## Density of states near the Fermi level and energy above the bulk for single layers that contain sulfur

Below are 8 single layers that contain sulfur with their density of states near the Fermi level and energy above the bulk. All values come from r2SCAN+D3(BJ) calculations run in GPAW 26.7.0.

| crystal | DOS within 0.2 eV of the Fermi level (states/eV per atom) | energy above the bulk (J/m²) |
|---|---|---|
| GaIn2SeS3 | 0.42 | 0.3 |
| SnTeS | 0.28 | 0.3 |
| TaSnSeS3 | 0.39 | 0.3 |
| NbSnS4 | 0.45 | 0.4 |
| TaMoS4 | 0.40 | 0.5 |
| VMoS4 | 0.47 | 0.5 |
| NbMoS4 | 0.45 | 0.5 |
| TaWTe2S2 | 0.54 | 0.5 |

Sorting by density of states near the Fermi level roughly sorts by energy above the bulk too: a higher density of states near the Fermi level mostly goes with a higher energy above the bulk. An exception appears with NbSnS4, whose density of states near the Fermi level of 0.45 states/eV per atom exceeds that of TaMoS4 (0.40 states/eV per atom). Its energy above the bulk, 0.4 J/m², is nevertheless lower than that of TaMoS4, 0.5 J/m². Crystals that contain tin (3 of them) average 0.37 states/eV per atom in density of states near the Fermi level, compared with 0.46 states/eV per atom for the remaining entries.